### The Fermi velocity, density, mean nearest-neighbour distance and density of states near the Fermi level of crystals that contain palladium

The table below lists the Fermi velocity, density, mean nearest-neighbour distance and density of states near the Fermi level of 9 crystals that contain palladium, all calculated with PBEsol in the unnamed plane-wave code.

```
crystal	structure	mean Fermi velocity (×10⁵ m/s)	density (g/cm³)	mean nearest-neighbour distance (Å)	DOS within 0.2 eV of the Fermi level (states/eV per atom)
AuPd2Sn	Heusler	9.302	13.326	2.776	0.4
PdTeSe	P3m1	5.900	8.091	2.598	0.4
PdGe	zinc blende	9.254	6.968	2.402	0.5
PdPb	NiAs type	8.176	12.115	2.782	0.5
FePd	C2/m	3.777	10.193	2.521	0.7
CuPdO2	R-3m	3.029	7.678	1.947	0.8
TiPd	P2_1/m	2.990	8.484	2.673	1.1
PdWSi	half-Heusler	2.339	10.633	2.527	1.7
Pd3Pt	P-6m2	2.540	14.496	2.723	2.2
```

Where the mean nearest-neighbour distance is larger, the density is usually higher as well. One pair that breaks the pattern is PdTeSe and FePd. Although PdTeSe has a larger mean nearest-neighbour distance (2.598 Å, compared with 2.521 Å for FePd), its density is lower (8.091 g/cm³, compared with 10.193 g/cm³). Of all the crystals here, PdPb has the largest mean nearest-neighbour distance, at 2.782 Å, and CuPdO2 the smallest mean nearest-neighbour distance, at 1.947 Å.